Crystals of space group Cmcm, band gap and formation energy

I ran PBE calculations in ABINIT 10.8.3 for 12 crystals of space group Cmcm, and the table collects their band gap and formation energy. The mean atomic mass column comes from the chemical formula alone.

```
crystal  band gap (eV)  formation energy (eV/atom)  mean atomic mass (u)
BaSi             0.000                     −0.4512                 82.71
K2AuP            0.933                     −0.5043                 76.53
Na2AuP           0.337                     −0.4853                 68.48
Li2AuP           0.000                     −0.5990                 60.46
RbSrCl3          5.137                     −2.3325                 55.89
TiSi2            0.000                     −0.5602                 34.68
VB               0.000                     −0.8483                 30.88
TiFeO3           0.000                     −2.0849                 30.34
LiNbO3           3.367                     −2.4620                 29.57
Li4GeS4          2.035                     −1.0566                 25.40
NaMgVO4          3.598                     −2.4423                 23.18
LiMgVO4          3.434                     −2.5244                 20.88
```

On the whole, mean atomic mass rises with formation energy in this table, with some exceptions. VB does not fit the trend. Compared with RbSrCl3, its formation energy is higher (−0.8483 eV/atom against −2.3325 eV/atom), while its mean atomic mass is lower (30.88 u against 55.89 u). The highest formation energy in the table belongs to BaSi (−0.4512 eV/atom), the lowest to LiMgVO4 (−2.5244 eV/atom).